Calculations with HSE06 in VASP 6.6.1 provide the band gaps of 11 crystals that contain oxygen, which are given in the table below. The geometries entering these calculations come from an earlier relaxation with PBE. Of the quantities listed, only the mean atomic mass is obtained from the formula rather than from the calculations.

| crystal | structure | band gap (eV) | mean atomic mass (u) |
|---|---|---|---|
| PbTiO3 | I4/mcm | 2.9 | 60.6 |
| ZrTi3O8 | I-42m | 4.0 | 30.2 |
| HfTiO4 | Cmmm | 3.6 | 48.4 |
| Sr2NbRuO6 | P4/mmm | 0.0 | 46.5 |
| HfMn2SnO6 | R3 | 3.3 | 50.3 |
| MgCdSn2O6 | R3 | 3.2 | 47.0 |
| PbTiO3 | P4/mbm | 2.8 | 60.6 |
| Y3GaO6 | R3 | 5.7 | 43.2 |
| MgSnO3 | R-3 | 4.1 | 38.2 |
| PbTiO3 | cubic perovskite | 2.7 | 60.6 |
| ZrSiO4 | P-6m2 | 6.3 | 30.6 |

The band gap ranges from 0.0 eV for Sr2NbRuO6 to 6.3 eV for ZrSiO4. In general, a higher mean atomic mass goes together with a smaller band gap. PbTiO3 (I4/mcm) and Sr2NbRuO6 form an exception: with mean atomic mass values of 60.6 u and 46.5 u, the band gap of PbTiO3 (I4/mcm) (2.9 eV) is larger than that of Sr2NbRuO6 (0.0 eV). Likewise, Y3GaO6 has a higher mean atomic mass than ZrTi3O8, 43.2 u as opposed to 30.2 u, but its band gap of 5.7 eV is larger than that of ZrTi3O8, which is 4.0 eV. Although the mean atomic mass is almost equal for Sr2NbRuO6 (46.5 u) and MgCdSn2O6 (47.0 u), the band gap differs markedly, at 0.0 eV against 3.2 eV.